### Crystals that contain niobium: densities of states near the Fermi level

The table lists densities of states near the Fermi level for 12 crystals that contain niobium, calculated with PBEsol in VASP 6.6.1. Before the calculations, each structure was relaxed with r2SCAN. Mean atomic masses are taken from the formulas, not from the calculations.

```
crystal    structure  DOS within 0.2 eV of the Fermi level (states/eV per atom)  mean atomic mass (u)
TaNbN2          Imm2                                                      0.066                  75.5
Sr2NbPbO6     P4/mmm                                                      0.085                  57.1
Sr2NbPbO6       P4mm                                                      0.125                  57.1
Sr2NbPbO6       I4/m                                                      0.207                  57.1
KLaNb2O6      P4/mmm                                                      0.287                  46.0
Nb3Ru2N5        R-3m                                                      0.317                  55.1
TaNbN2          C2/m                                                      0.323                  75.5
NbO            Pm-3m                                                      0.386                  54.5
Ti2Nb3N5        R-3m                                                      0.447                  44.4
TaNb2N3        P-3m1                                                      0.450                  68.1
Nb2Se3        P2_1/m                                                      0.510                  84.5
Nb3Ge          Pm-3n                                                      1.366                  87.8
```

Nb3Ge has the highest density of states near the Fermi level in the table, 1.366 states/eV per atom. The lowest density of states near the Fermi level, 0.066 states/eV per atom, belongs to TaNbN2 (Imm2). There is no evident relation between the density of states near the Fermi level and the mean atomic mass among the crystals listed. Averaged over the 3 crystals that contain lead, the density of states near the Fermi level is 0.139 states/eV per atom. For the rest it is 0.461 states/eV per atom. Nb3Ru2N5 and TaNbN2 (C2/m) match closely in density of states near the Fermi level, at 0.317 states/eV per atom and 0.323 states/eV per atom, while their mean atomic mass values, 55.1 u and 75.5 u, are clearly apart.